**Maximum atomic spin moments calculated for crystals that contain sulfur**

Using CP2K with PBE, we calculated the maximum atomic spin moments of 8 crystals that contain sulfur. The table summarizes the values. All calculations used structures that had been relaxed beforehand with PBEsol. The mean atomic mass is taken from the formula of each crystal and was not calculated.

```
crystal    structure  mean atomic mass (u)  max. spin moment of an atom (μB)
LaCrAsS       P4/nmm                    74                               3.6
Mn2PdSe2S       P3m1                    68                               4.4
HfCrAgS4        P2/m                    67                               3.2
La2TiCoS6      Fm-3m                    58                               0.6
ZrCrAgS4        P2/m                    54                               3.1
Sr2VSnS6       P-3m1                    54                               1.3
HfTi2VS8        P2/m                    48                               1.2
TiCrAgS4        P2/m                    48                               3.0
```

The largest maximum atomic spin moment in the table belongs to Mn2PdSe2S (4.4 μB), and the smallest belongs to La2TiCoS6 (0.6 μB). In most cases, a higher mean atomic mass goes together with a larger maximum atomic spin moment. Comparing La2TiCoS6 with TiCrAgS4 shows an exception. The mean atomic mass of La2TiCoS6 is higher (58 u against 48 u), while its maximum atomic spin moment is smaller (0.6 μB against 3.0 μB). The mean maximum atomic spin moment is 1.6 μB for the 3 crystals that contain titanium, and 3.1 μB for all the others.

It should be kept in mind that some of these crystals exist only on paper. Calculations like these cannot show whether they can be made.